We calculated the electron affinity, ionisation energy and minimum direct gap for 13 films that contain aluminium and collected the results in the table below. The method was PBE+D3(BJ), and the program was Quantum ESPRESSO. The structures used here came from an earlier relaxation with PBE.

| crystal | crystal structure | film | electron affinity (eV) | ionisation energy (eV) | minimum direct gap (eV) |
|---|---|---|---|---|---|
| Al2O3(0001) | R-3c | 8.7 Å | 1.831 | 6.50 | 4.7 |
| AlGa2SbPN(010) | – | 7 Å, Sb at the surface | 3.620 | 5.12 | 1.5 |
| Al2Ga2BiSbP2(11-20) | – | 8 Å, Bi at the surface | 3.691 | 4.76 | 1.1 |
| AlGaPN(11-20) | P3m1 | 7.0 Å | 3.786 | 5.25 | 1.5 |
| AlGa2P2N(010) | – | 7 Å, P at the surface | 3.793 | 5.53 | 1.8 |
| AlB2N3(100) | I-4m2 | 8.2 Å | 3.862 | 5.44 | 1.6 |
| AlGaSbP(11-20) | – | 8 Å, Sb at the surface | 3.873 | 5.06 | 1.2 |
| Al2Ga2SbP2N(11-20) | – | 8 Å, N at the surface | 3.949 | 5.24 | 1.3 |
| AlCuTe2(110) | I-42d | 10.8 Å | 4.067 | 5.00 | 1.3 |
| AlPO4(001) | P2_1 | 9.0 Å | 4.091 | 7.82 | 3.8 |
| Al3As2P(11-20) | P3m1 | 8.0 Å | 4.246 | 5.47 | 1.4 |
| Al5As3P2(11-20) | R3m | 8.0 Å | 4.254 | 5.49 | 1.5 |
| Al4AsP3(11-20) | R3m | 5.9 Å | 5.114 | 5.49 | 0.4 |

The ionisation energy was highest for AlPO4(001) at 7.82 eV and lowest for Al2Ga2BiSbP2(11-20) at 4.76 eV. As a rule, a larger minimum direct gap went along with a higher ionisation energy in this table. The rule was a tendency, and it had exceptions. The trend breaks for AlGa2SbPN(010) and Al4AsP3(11-20). Although the minimum direct gap of AlGa2SbPN(010) is larger (1.5 eV, compared with 0.4 eV for Al4AsP3(11-20)), the ionisation energy of AlGa2SbPN(010) is lower (5.12 eV, compared with 5.49 eV).